The table covers 9 films with (10-10) faces. Their density of states near the Fermi level and mean nearest-neighbour distance were not measured but calculated, using PBE as implemented in GPAW.

```
crystal,crystal structure,film,DOS within 0.2 eV of the Fermi level (states/eV per atom),mean nearest-neighbour distance (Å)
TiCrS2(10-10),P-3m1,5.9 Å,0.4,2.398
SiC(10-10),NiAs type,12.4 Å,0.4,2.012
Pt2Ge(10-10),P-62m,5.9 Å,0.5,2.478
HfTa2C3(10-10),P-3m1,5.5 Å,0.5,2.048
V2AlC(10-10),P6_3/mmc,10.1 Å,0.8,2.173
CoRu4(10-10),–,"12 Å, Co at the surface",1.2,2.596
Ti(10-10),–,"14 Å, Ti at the surface",1.2,2.663
Ru(10-10),–,"7 Å, Ru at the surface",1.5,2.620
Sc(10-10),hcp,11.5 Å,2.0,3.150
```

A larger mean nearest-neighbour distance tended to go with a higher density of states near the Fermi level in this table. Not every pair followed it. TiCrS2(10-10) had a larger mean nearest-neighbour distance than HfTa2C3(10-10) (2.398 Å against 2.048 Å), but a density of states near the Fermi level of 0.4 states/eV per atom, which was lower than the 0.5 states/eV per atom of HfTa2C3(10-10).